Distance to the site's neighbours and maximum gap near the Fermi level for a set of magnesium-doped crystals

What follows is a table of 12 magnesium-doped crystals with their distance to the site's neighbours and maximum gap near the Fermi level, each value calculated with PBEsol in GPAW.

```
crystal,crystal structure,defect,mean distance to neighbours (Å),max. gap near the Fermi level (eV)
Al3Ga2SbAs4,R3m,"Mg-doped, cell of 30 atoms",2.61,0.33
Si5Ge,I-4m2,"Mg-doped, cell of 30 atoms",2.57,0.33
CdCu2SnTe4,I-42m,"Mg-doped, cell of 32 atoms",2.77,0.36
AlIn5As3P3,P3m1,"Mg-doped, cell of 36 atoms",2.52,0.45
AlGa2As3,Cm,"Mg-doped, cell of 24 atoms",2.55,0.60
ZnCd2Se3,P3m1,"Mg-doped, cell of 36 atoms",2.61,0.66
AlInAsP,R3m,"Mg-doped, −1.5% biaxial strain in the (0001) plane, cell of 28 atoms",2.52,0.77
Al2InP3,P3m1,"Mg-doped, cell of 24 atoms",2.48,1.14
Al4C3,R-3m,"Mg-doped, cell of 28 atoms",2.23,1.58
LiGaSe2,I-42d,"Mg-doped, cell of 32 atoms",2.58,1.88
LiH,R-3m,"Mg-doped, −2.4% biaxial strain in the (111) plane, cell of 54 atoms",1.95,2.73
NaHF2,R-3m,"Mg-doped, cell of 32 atoms",2.03,6.55
```

The maximum gap near the Fermi level and the distance to the site's neighbours broadly run against each other here, so that a larger maximum gap near the Fermi level usually comes with a smaller distance to the site's neighbours. Mg-doped LiGaSe2 and Mg-doped AlIn5As3P3 go against the trend. With a maximum gap near the Fermi level of 1.88 eV, Mg-doped LiGaSe2 lies above Mg-doped AlIn5As3P3 at 0.45 eV, while its distance to the site's neighbours is larger, at 2.58 Å against 2.52 Å.